### Calculated formation energy and mean nearest-neighbour distance for crystals that contain niobium

We calculated formation energy and mean nearest-neighbour distance for 7 crystals that contain niobium. The method was r2SCAN, and the program was VASP.

| crystal | structure | formation energy (eV/atom) | mean nearest-neighbour distance (Å) |
|---|---|---|---|
| NbAlC2 | P6_3mc | -0.1241 | 2.01 |
| NbW2Mo | Pm | -0.0650 | 2.76 |
| HfNbMo2C2 | P3m1 | -0.4527 | 2.16 |
| NbVC2 | P-6 | -0.0969 | 2.06 |
| TiNbWC3 | P3m1 | -0.5633 | 2.19 |
| Nb2GeC | P6_3/mmc | -0.6333 | 2.34 |
| TaNb5N6 | Amm2 | -1.3777 | 2.22 |

Between the formation energy and the mean nearest-neighbour distance, this table shows no clear connection. NbW2Mo has the highest formation energy in the table, at -0.0650 eV/atom. TaNb5N6 has the lowest, at -1.3777 eV/atom.